# Crystals that contain barium: Grüneisen parameter and effective electron mass

This table holds 8 crystals that contain barium. Each row gives the Grüneisen parameter and effective electron mass, calculated with PBEsol in VASP.

| crystal | structure | Grüneisen parameter at 300 K | electron mass (mₑ) |
|---|---|---|---|
| Ba3SrF8 | Pm-3m | 1.7 | 0.628 |
| BaH2 | Pnma | 0.8 | 0.580 |
| BaSr3F8 | Pm-3m | 1.7 | 0.511 |
| Ba4TeS3 | Pm-3m | 1.7 | 0.399 |
| BaSe | rock salt | 1.5 | 0.396 |
| BaMg2P2 | P-3m1 | 1.2 | 0.383 |
| BaMg2As2 | P-3m1 | 1.3 | 0.359 |
| BaAgSF | P4/nmm | 2.0 | 0.354 |

The effective electron mass of Ba3SrF8 is 0.628 mₑ. This is the largest value here. The smallest value belongs to BaAgSF, at 0.354 mₑ. We find no clear link between the effective electron mass and the Grüneisen parameter in these crystals.